Overview of density of states near the Fermi level and work function in films that contain copper

All 12 films that contain copper in the table were calculated in VASP with PBE, and the density of states near the Fermi level and work function given are the resulting values.

```
crystal        crystal structure                    film  DOS within 0.2 eV of the Fermi level (states/eV per atom)  work function (eV)
Ni2CuSn(100)                Ama2                   6.5 Å                                                      0.705                 4.6
CuSe(10-10)            NiAs type                  13.4 Å                                                      0.685                 5.4
ZrCdCu2(110)             Heusler                   9.1 Å                                                      0.571                 4.0
CuAuSn8(010)                C222                  12.2 Å                                                      0.515                 4.0
CuAgO2(010)                 C2/m                   5.7 Å                                                      0.666                 5.8
LaCu2Ge2(100)             I4/mmm                   8.5 Å                                                      0.527                 3.9
TiCu(100)                   Pnma                   7.8 Å                                                      1.488                 3.6
CuAu4(001)                  C2/m                  17.5 Å                                                      0.292                 5.0
CuSe2(010)                  Pnnm                  12.5 Å                                                      0.525                 5.1
MgAl2Cu(001)                Cmcm                  10.7 Å                                                      0.480                 4.2
Ni3Cu(100)                I4/mmm                   7.1 Å                                                      1.473                 4.8
Cu3Sb(100)                     –  9 Å, Cu at the surface                                                      0.255                 4.3
```

Set against each other, the density of states near the Fermi level and the work function of these crystals show no clear connection.